Calculated density of states near the Fermi level and Fermi velocity of crystals of two elements

Using GPAW, the density of states near the Fermi level and Fermi velocity of 6 crystals of two elements were calculated with PW91. The results are set out in the table below. The calculations use structures that had previously been relaxed with r2SCAN. The column for mean atomic mass is included for comparison. It is fixed by the formula rather than obtained from the calculations.

```
crystal             DOS within 0.2 eV of the Fermi level (states/eV per atom)  mean atomic mass (u)  mean Fermi velocity (×10⁵ m/s)
Ta3Cu (Cu3Au type)                                                      1.151                 151.6                           3.681
YAg (Cmcm)                                                              0.880                  98.4                           3.315
MoAs (I4_1md)                                                           0.735                  85.4                           3.301
WAs (I4_1md)                                                            0.642                 129.4                           4.012
MoN (WC type)                                                           0.563                  55.0                           6.073
AlAg (Cmmm)                                                             0.274                  67.4                          10.620
```

On the whole, the density of states near the Fermi level is lower where the Fermi velocity is higher, though the tendency is not without exceptions. Not every pair fits, however. For Ta3Cu and MoAs the Fermi velocity is 3.681 ×10⁵ m/s and 3.301 ×10⁵ m/s, and the density of states near the Fermi level is 1.151 states/eV per atom and 0.735 states/eV per atom, so the higher Fermi velocity here goes with the higher density of states near the Fermi level. The highest density of states near the Fermi level in the table belongs to Ta3Cu, at 1.151 states/eV per atom, and the lowest to AlAg, at 0.274 states/eV per atom.